Outward shift of the neighbours, maximum shift of a host atom and defect formation energy calculated for point defects in crystals that contain carbon

Listed below are 12 point defects in crystals that contain carbon together with their outward shift of the neighbours, maximum shift of a host atom and defect formation energy. These quantities were computed at the PET-MAD-S 1.6 level, and UPET 0.3.1 was used for all calculations.

| crystal | crystal structure | defect | mean outward shift of neighbours (Å) | max. shift of a host atom (Å) | defect formation energy (eV) |
|---|---|---|---|---|---|
| Zr3CN2 | P-3m1 | N-on-C antisite, cell of 36 atoms | 0.013 | 0.0 | −1.7 |
| V2AlC | P6_3/mmc | Al-on-V antisite, cell of 32 atoms | 0.034 | 0.0 | 1.6 |
| Hf2TiC3 | P-3m1 | Ti-on-Hf antisite, cell of 24 atoms | −0.047 | 0.1 | 0.3 |
| TaW2CN2 | P3m1 | N vacancy (next to 3 Ta and 3 W), cell of 23 atoms | 0.004 | 0.1 | 2.1 |
| TiVRuC | P-3m1 | Ti vacancy, cell of 31 atoms | 0.037 | 0.1 | 5.2 |
| Zr2Hf2C3 | R3m | C vacancy (site 2 of 3), cell of 27 atoms | 0.069 | 0.1 | 2.2 |
| TaMoCN | P-6m2 | Mo-on-Ta antisite (next to 6 N), cell of 32 atoms | −0.011 | 0.1 | 1.3 |
| LaYNi2C4 | Pmm2 | La-on-Y antisite, cell of 32 atoms | 0.080 | 0.1 | 0.1 |
| Si3GeSnC3 | Pmm2 | Sn vacancy, cell of 31 atoms | 0.156 | 0.4 | −0.2 |
| Si3C | P3m1 | Si vacancy (next to 1 C), cell of 35 atoms | 0.155 | 0.5 | −0.5 |
| TaC | WC type | Ta vacancy, cell of 35 atoms | 0.217 | 0.6 | 3.8 |
| Ga4C | R-3m | C vacancy (4-fold site), cell of 29 atoms | 1.285 | 1.5 | 2.0 |

Crystals with a larger maximum shift of a host atom tend to have a larger outward shift of the neighbours as well. A deviation is observed for the Ti-on-Hf antisite in Hf2TiC3 compared with the Al-on-V antisite in V2AlC. Its maximum shift of a host atom is larger (0.1 Å against 0.0 Å), but its outward shift of the neighbours (−0.047 Å) is smaller than that of the Al-on-V antisite in V2AlC (0.034 Å). The outward shift of the neighbours ranges from −0.047 Å for the Ti-on-Hf antisite in Hf2TiC3 to 1.285 Å for the C vacancy in Ga4C.